I ran PBEsol calculations in VASP 6.6.1 for 11 crystals of space group P2_1/c that contain germanium, and the table gives the resulting formation energy and band gap.

| crystal | formation energy (eV/atom) | band gap (eV) |
|---|---|---|
| MgSc2GeO6 | -2.925 | 4.4 |
| Ge2O3 | -1.463 | 1.8 |
| Pd2SiGe | -0.568 | 0.0 |
| NiPtGe2 | -0.434 | 0.0 |
| Pt2SiGe | -0.614 | 0.0 |
| Ca2GeO4 | -2.643 | 4.0 |
| GeSnSe4 | -0.151 | 0.0 |
| TiSiGe | -0.585 | 0.0 |
| GeTe2O6 | -1.335 | 3.6 |
| NiIrGe2 | -0.369 | 0.0 |
| GaIr2Ge | -0.322 | 0.0 |

The formation energy and the band gap broadly move in opposite directions. Crystals with a higher formation energy mostly have a smaller band gap. This does not hold for GeTe2O6 and Ge2O3. Although the formation energy of GeTe2O6 is higher (-1.335 eV/atom compared with -1.463 eV/atom), its band gap is larger (3.6 eV compared with 1.8 eV). MgSc2GeO6 shows the lowest formation energy (-2.925 eV/atom), and GeSnSe4 the highest (-0.151 eV/atom).